### Band gaps of crystals of space group R3m that contain sulfur

The band gaps listed here for 12 crystals of space group R3m that contain sulfur are calculated values (HSE06, VASP 6.6.1). Relaxation of the structures had been done earlier, with PBE+D3(BJ). The mean atomic mass follows directly from each formula and is not an output of the calculations.

```
crystal        band gap (eV)  mean atomic mass (u)
WS2                     1.47                  82.7
Sb3AsTe5S               0.48                 111.0
GaInSeS                 1.25                  73.9
InSbTe2S                0.51                 104.8
Al2SeS                  2.01                  41.2
Bi2Sb2Te3S3             0.62                 114.0
PtSO                    2.32                  81.0
Sb2TeSeS                0.71                  96.4
Bi2Sb2Te2Se3S           0.81                 118.6
WSeS                    1.35                  98.3
BiSbS3                  0.82                  85.4
ScBiTe2S                0.84                 108.2
```

On the whole, the mean atomic mass is lower for crystals whose band gap is larger. Not every pair fits. Although the band gap of Bi2Sb2Te2Se3S is larger than that of InSbTe2S (0.81 eV, 0.51 eV), its mean atomic mass, 118.6 u, is higher than the 104.8 u of InSbTe2S.

PtSO has the largest band gap in the table (2.32 eV), and Sb3AsTe5S has the smallest band gap (0.48 eV). Averaged over the 6 crystals that contain antimony, the band gap is 0.66 eV, against 1.54 eV for the rest.